For 8 crystals that contain selenium, the density and volume per atom were calculated with LDA using SIESTA 5.4.2, and the values are given below. It should be kept in mind that the mean atomic mass is given by the formula alone. The volumes given by LDA usually fall slightly below measured values. As a result, the densities are slightly too high.

```json
[
  {"crystal": "Bi8Se3S (P3m1)", "density (g/cm³)": 9.08, "mean atomic mass (u)": 162, "volume per atom (Å³)": 29.57},
  {"crystal": "Hg4TeSe2S (P3m1)", "density (g/cm³)": 8.08, "mean atomic mass (u)": 140, "volume per atom (Å³)": 28.76},
  {"crystal": "W3MoSe6S2 (Pm)", "density (g/cm³)": 8.55, "mean atomic mass (u)": 99, "volume per atom (Å³)": 19.20},
  {"crystal": "Ge2BiSb3Se8 (C222)", "density (g/cm³)": 6.21, "mean atomic mass (u)": 97, "volume per atom (Å³)": 25.80},
  {"crystal": "In2Se3 (P-3m1)", "density (g/cm³)": 6.27, "mean atomic mass (u)": 93, "volume per atom (Å³)": 24.71},
  {"crystal": "LiAlCo4Se8 (F-43m)", "density (g/cm³)": 6.00, "mean atomic mass (u)": 64, "volume per atom (Å³)": 17.81},
  {"crystal": "Ga2SeS (C2/m)", "density (g/cm³)": 4.65, "mean atomic mass (u)": 63, "volume per atom (Å³)": 22.36},
  {"crystal": "Co2SeS (P3m1)", "density (g/cm³)": 6.08, "mean atomic mass (u)": 57, "volume per atom (Å³)": 15.62}
]
```

The volume per atom ranges from 15.62 Å³ for Co2SeS to 29.57 Å³ for Bi8Se3S. Crystals with a larger volume per atom tend to have a higher mean atomic mass as well. This tendency is not followed by In2Se3 and W3MoSe6S2. Although In2Se3 has the larger volume per atom (24.71 Å³, compared with 19.20 Å³ for W3MoSe6S2), its mean atomic mass of 93 u is lower than the 99 u of W3MoSe6S2.